The table lists the mean nearest-neighbour distance, density and formation energy of 7 crystals that contain carbon, calculated with PET-OMat-S in UPET.

\begin{tabular}{lrrrr}
\hline
crystal & structure & mean nearest-neighbour distance (Å) & density (g/cm³) & formation energy (eV/atom) \\
\hline
ZrHf2BCN & Pc & 2.30 & 10.41 & -1.1433 \\
Cr2GeC & P6\_3/mmc & 2.14 & 6.99 & -0.1272 \\
VAlC2 & R-3m & 2.09 & 4.56 & -0.0241 \\
ZrHfTiCN2 & Amm2 & 2.22 & 8.61 & -1.5096 \\
Os2B3C & Pmn2\_1 & 1.87 & 12.84 & 0.1891 \\
GeSn3C4 & Pm & 1.87 & 6.23 & 0.7317 \\
TiMoC2 & P3m1 & 2.17 & 6.58 & -0.2334 \\
\hline
\end{tabular}

The mean nearest-neighbour distance and the formation energy tend to run in opposite directions: a larger mean nearest-neighbour distance usually comes with a lower formation energy. ZrHf2BCN does not follow this tendency: its mean nearest-neighbour distance is larger than that of ZrHfTiCN2 (2.30 Å compared with 2.22 Å), yet its formation energy is higher (-1.1433 eV/atom compared with -1.5096 eV/atom). In this set, ZrHfTiCN2 has the lowest formation energy, -1.5096 eV/atom, and GeSn3C4 the highest, 0.7317 eV/atom.